### Table of maximum atomic spin moment and formation energy, crystals of four elements

The table lists maximum atomic spin moment and formation energy for 9 crystals of four elements. All values were calculated with r2SCAN in VASP.

| crystal | structure | max. spin moment of an atom (μB) | formation energy (eV/atom) |
|---|---|---|---|
| Ca2PtRhO6 | C2/m | 0.6 | -1.884 |
| Hf2TiNbO8 | I-42m | 0.8 | -3.451 |
| HfTi2RuO8 | Pm | 1.5 | -2.902 |
| Sr3ZrRuO7 | I4mm | 1.6 | -2.864 |
| Hf6VSiC4 | P-6m2 | 1.8 | -0.831 |
| VCo2SiGe | Cmcm | 2.0 | -0.118 |
| Ca2RuBiO6 | Fm-3m | 2.2 | -1.829 |
| CoAg2SiTe4 | I-4 | 2.3 | -0.107 |
| La2AlFeSe6 | Fm-3m | 3.6 | -1.175 |

Where the formation energy is higher, the maximum atomic spin moment is mostly larger too. Compare Ca2PtRhO6 and HfTi2RuO8. For Ca2PtRhO6, the formation energy is -1.884 eV/atom, for HfTi2RuO8 it is -2.902 eV/atom. So the formation energy of Ca2PtRhO6 is higher. But the maximum atomic spin moment of Ca2PtRhO6, 0.6 μB, is smaller than that of HfTi2RuO8, 1.5 μB.

A further exception follows. Hf6VSiC4 has a higher formation energy than Ca2RuBiO6 (-0.831 eV/atom against -1.829 eV/atom). Its maximum atomic spin moment is smaller (1.8 μB against 2.2 μB). For the 5 crystals that contain oxygen, the formation energy averages -2.586 eV/atom. For the remaining crystals it averages -0.558 eV/atom. The formation energy is highest for CoAg2SiTe4 (-0.107 eV/atom) and lowest for Hf2TiNbO8 (-3.451 eV/atom). The calculations say nothing about whether each crystal can be made. Some of them exist only on paper.